Crystals of three elements: volume per atom, heat capacity at 300 K and shear modulus

The table below lists 9 crystals of three elements. For each crystal it gives the volume per atom, heat capacity at 300 K and shear modulus. All values were calculated with PET-OMAD-S in UPET 0.3.1.

| crystal | structure | volume per atom (Å³) | isobaric heat capacity at 300 K (J/(K·mol of atoms)) | shear modulus (GPa) |
|---|---|---|---|---|
| BaAgSb | P6_3/mmc | 30.45 | 25.3 | 26 |
| CdSnAs2 | I-42d | 28.00 | 23.9 | 25 |
| AlIn3As4 | I-42m | 26.78 | 23.5 | 26 |
| NbCu3Te4 | P-43m | 25.31 | 24.1 | 18 |
| SrCaS2 | P4/mmm | 24.60 | 23.9 | 36 |
| GaInP2 | P3m1 | 22.75 | 22.4 | 35 |
| NaNbS2 | P6_3/mmc | 17.50 | 22.4 | 48 |
| ZrPdSi | Pnma | 16.06 | 22.9 | 86 |
| LiAlCu2 | Heusler | 12.29 | 22.6 | 40 |

There is a tendency in the table. Crystals with a larger volume per atom generally show a lower shear modulus. It holds for most crystals, but not necessarily for all. Not every crystal follows this trend. Compare BaAgSb with NbCu3Te4. BaAgSb has the larger volume per atom of the two, 30.45 Å³ against 25.31 Å³. Yet its shear modulus is higher, 26 GPa against 18 GPa. Which crystal has the highest shear modulus? The answer is ZrPdSi, with 86 GPa. The lowest shear modulus is found for NbCu3Te4, with 18 GPa.